Computed formation energy and density across crystals that contain selenium

Collected here are the formation energy and density of 6 crystals that contain selenium, as obtained from PBEsol calculations in VASP 6.6.1.

| crystal | structure | formation energy (eV/atom) | density (g/cm³) |
|---|---|---|---|
| Pt4GeSe5 | R-3m | -0.08 | 11.390 |
| SnBiSbSe4 | R3m | -0.15 | 7.015 |
| PbPSe3 | P2_1/c | -0.31 | 6.222 |
| Al3InHg2Se8 | C2 | -0.61 | 5.615 |
| MgCd4Se5 | I-4m2 | -0.69 | 5.189 |
| Cs5NaSe3 | P-62m | -0.96 | 3.867 |

The order of the crystals by formation energy matches their order by density in every case. At one end of the range lies Pt4GeSe5, with a density of 11.390 g/cm³. At the other lies Cs5NaSe3, with 3.867 g/cm³.